# Point defects in crystals that contain sulfur and their maximum gap near the Fermi level and maximum atomic spin moment

This covers 8 point defects in crystals that contain sulfur. For each one the table gives maximum gap near the Fermi level and maximum atomic spin moment, calculated with PBE in CP2K. I didn't relax the structures with the method used here. They had been relaxed with r2SCAN beforehand.

```
crystal   crystal structure                             defect  max. gap near the Fermi level (eV)  max. spin moment of an atom (μB)
Cd4SeS3                Pmm2         Mn-doped, cell of 32 atoms                                0.76                              4.68
MnS                    R-3m         Sb-doped, cell of 28 atoms                                0.71                              4.56
MgGeCS                 Pmm2       Ge vacancy, cell of 31 atoms                                0.21                              1.48
KAuS                   Cmcm          P-doped, cell of 24 atoms                                1.36                              0.69
Tl3SbS3                 R3m          P-doped, cell of 28 atoms                                0.94                              0.59
WMoSe2S2                  –  Bi-doped, sheet, cell of 36 atoms                                1.18                              0.28
Sc2SO2             P6_3/mmc       Sc vacancy, cell of 29 atoms                                2.07                              0.20
HfS2                  I-42d         Al-doped, cell of 30 atoms                                2.19                              0.20
```

There is a rough inverse trend. A larger maximum gap near the Fermi level mostly comes with a smaller maximum atomic spin moment. Compare Mn-doped Cd4SeS3 with the Ge vacancy in MgGeCS. Mn-doped Cd4SeS3 has a larger maximum gap near the Fermi level (0.76 eV against 0.21 eV). Its maximum atomic spin moment, though, is larger: 4.68 μB against 1.48 μB.